We calculated the minimum optical phonon frequency, Young's modulus, maximum zone-centre phonon frequency without LO shift and bulk modulus of 15 crystals of space group C2/m with MACE-MPA-0, using MACE 0.3.16, and list them in the following table.

```
crystal     min. optical phonon at Γ (cm⁻¹)  Young's modulus (GPa)  max. phonon at Γ, no LO shift (cm⁻¹)  bulk modulus (GPa)
HfTa3C4                               98.98                 563.75                                702.02               357.7
HfTiN2                               111.77                 338.84                                587.98               255.7
Cr3W4                                127.96                 328.31                                262.90               305.7
Pd2RhIr                               98.93                 274.14                                211.12               238.0
Hf4VCr2N7                            100.11                 260.21                                534.95               220.9
ZrTiCo4Si4                           108.68                 247.11                                472.60               187.9
TiNbAl6                              166.41                 241.15                                350.81               141.5
Co2PdPt                               97.55                 240.02                                214.31               194.0
Sr2ZrSnO6                             74.78                 193.03                                715.83               145.3
MnPt3O8                              128.46                 183.13                                611.42               138.2
NiRuMo                                82.61                 175.16                                198.62               226.6
Sr3Pt2O7                            -115.61                 129.77                                598.08               121.6
Al2NiB6                               68.53                 127.81                                703.62               224.0
ScIn3Cu4O8                            57.45                  91.67                                624.29               113.3
CaHfPd4P4                             32.09                  61.86                                420.71               106.3
```

CaHfPd4P4 sits at the bottom of the Young's modulus range with 61.86 GPa, and HfTa3C4 at the top with 563.75 GPa. The bulk modulus is usually higher where the Young's modulus is higher. Exceptions exist. One is TiNbAl6, whose Young's modulus of 241.15 GPa is higher than the 127.81 GPa of Al2NiB6, while its bulk modulus of 141.5 GPa is lower than the 224.0 GPa of Al2NiB6. Grouping the crystals by whether they contain oxygen gives a mean Young's modulus of 149.40 GPa for the 4 that do and 259.85 GPa for the others. For Sr3Pt2O7 and Al2NiB6, the Young's modulus is almost the same, 129.77 GPa and 127.81 GPa, whereas the bulk modulus is clearly different, 121.6 GPa and 224.0 GPa. Imaginary frequencies appear in the table with a negative sign. A structure with such a mode is not stable in the form computed.